Bulk modulus, band gap and Poisson's ratio of crystals of space group Pm

The entries in the table are the bulk modulus, band gap and Poisson's ratio of 9 crystals of space group Pm, computed with PBE in VASP 6.6.1. The mean atomic mass in the table is not a result of the calculations but follows directly from the chemical formula. We should keep in mind that PBE usually gives band gaps smaller than the measured values.

```
crystal      bulk modulus (GPa)  band gap (eV)  mean atomic mass (u)  Poisson's ratio
MgZnCdHgSe4                  47           0.53                    90           0.3356
Cs3KAg2As2                   15           0.90                   100           0.3327
Cs3KAg2Sb2                   14           1.08                   112           0.3251
Cs3KAg2Bi2                   12           0.71                   134           0.3246
Ga4TeSeS2                    32           1.01                    69           0.2967
Al4As3P                      64           0.27                    45           0.2558
AlGaSbAs                     53           0.00                    73           0.2513
Al2GaSb2As                   52           0.37                    74           0.2471
Ga4Sb2AsP                    54           0.00                    79           0.2411
```

The Poisson's ratio ranges from 0.2411 for Ga4Sb2AsP to 0.3356 for MgZnCdHgSe4. As a rule, though not always, a crystal with a higher Poisson's ratio also has a larger band gap. MgZnCdHgSe4 and Ga4TeSeS2 show that the rule can fail. The Poisson's ratio is higher for MgZnCdHgSe4 (0.3356) than for Ga4TeSeS2 (0.2967), whereas the band gap is smaller for MgZnCdHgSe4 (0.53 eV) than for Ga4TeSeS2 (1.01 eV). The mean Poisson's ratio is 0.2514 for the 3 crystals that contain aluminium and 0.3093 for all other crystals in the table.